The table below lists the effective hole mass and band gap of 15 crystals that contain nitrogen, all calculated with PBE+D3 in CP2K 2026.2. The geometries used here come from an earlier relaxation with PBE.

```
crystal           hole mass (mₑ)  band gap (eV)
Al4GaBN6 (Cm)                0.8            3.5
Ge2N2O (Cmc2_1)              1.6            2.7
Li16Sb2N8O (R-3)             0.9            2.6
AlGa5N6 (R3)                 0.4            2.1
Si3Ge3N8 (Imm2)              0.8            2.1
AlGa5N6 (Cm)                 0.4            2.0
Si3GeSn2N8 (Pm)              1.5            1.9
Ge2SiN4 (R3m)                0.7            1.9
BaZnNF (P4/nmm)              0.8            1.5
Al2B3PN4 (Imm2)              0.4            1.0
Al6GaAs6N (Imm2)             0.2            1.0
Al2GaIn3N6 (Cm)              0.3            0.8
Zn2GeSnN4 (Pc)               0.3            0.8
GeSnN2 (Ima2)                0.6            0.8
B4P3N (Pmm2)                 0.3            0.8
```

The band gap and the effective hole mass tend to rise together: a larger band gap mostly goes with a larger effective hole mass. One case running against this is AlGa5N6 (R3), whose band gap (2.1 eV) exceeds that of BaZnNF (1.5 eV) while its effective hole mass (0.4 mₑ) is smaller than that of BaZnNF (0.8 mₑ). Another counter-example is given by Al4GaBN6 and Si3GeSn2N8. Although Al4GaBN6 has a larger band gap (3.5 eV, against 1.9 eV for Si3GeSn2N8), its effective hole mass of 0.8 mₑ is smaller than the 1.5 mₑ found for Si3GeSn2N8. Band gaps calculated with PBE+D3 are usually smaller than measured ones.